# Point defects in crystals that contain oxygen compared by gap between filled and empty levels and maximum atomic spin moment

The table lists the gap between filled and empty levels and maximum atomic spin moment of 20 point defects in crystals that contain oxygen. All values were calculated with PBEsol in CP2K 2026.2. We used structures relaxed with r2SCAN.

| crystal | crystal structure | defect | gap between filled and empty levels (eV) | max. spin moment of an atom (μB) |
|---|---|---|---|---|
| HfTi2VO8 | Pm | O vacancy (site 8 of 8), cell of 23 atoms | 0.2 | 1.028 |
| PbTiO3 | P4mm | Ru-doped, cell of 40 atoms | 0.5 | 1.793 |
| Y2TaNbO8 | C2 | P-doped, cell of 24 atoms | 0.4 | 0.736 |
| SrO2 | Cmcm | Y-doped, cell of 36 atoms | 0.9 | 0.519 |
| Ba3HfTi2O9 | Amm2 | 11.1% N | 0.0 | 0.884 |
| MgCr2O4 | spinel | 25% Mn | 0.0 | 3.894 |
| MgMnO3 | R-3 | Mg-on-Mn antisite, cell of 40 atoms | 0.0 | 2.812 |
| BaCu3O4 | Cmmm | 16.7% Li | 0.0 | 0.539 |
| TaNbO5 | Immm | O vacancy (next to 2 Nb), cell of 27 atoms | 0.0 | 0.000 |
| Ta2O5 | C2/c | Ta vacancy, cell of 27 atoms | 1.1 | 0.414 |
| LiNbO3 | R3c | 12.5% K | 0.0 | 0.863 |
| K3TaO8 | I-42m | K vacancy (4-fold site), cell of 23 atoms | 0.0 | 0.120 |
| Zr3HfO8 | Pmm2 | 12.5% N | 0.9 | 0.854 |
| Ba2ZnGe2O7 | P-42_1m | Sb-doped, cell of 24 atoms | 0.4 | 0.449 |
| HfO2 | P2_1/c | Na-doped, cell of 24 atoms | 0.2 | 0.799 |
| Zr3TiO8 | I-42m | Y-doped, cell of 24 atoms | 0.0 | 0.149 |
| CaSeO4 | I4_1/a | Ca vacancy, cell of 23 atoms | 0.0 | 0.320 |
| SrRu2O6 | P-31m | Ir-doped, cell of 27 atoms | 0.0 | 0.217 |
| LiIO3 | P6_3 | I vacancy, cell of 29 atoms | 0.0 | 0.102 |
| LiTaO3 | R3c | 16.7% N | 0.0 | 0.834 |

The maximum atomic spin moment is largest for MgCr2O4 with 25% Mn, at 3.894 μB, and smallest for the O vacancy in TaNbO5, at 0.000 μB. Here, knowing the maximum atomic spin moment says little about the gap between filled and empty levels. With similar maximum atomic spin moments of 0.863 μB and 0.854 μB, LiNbO3 with 12.5% K and Zr3HfO8 with 12.5% N still differ in gap between filled and empty levels, at 0.0 eV and 0.9 eV.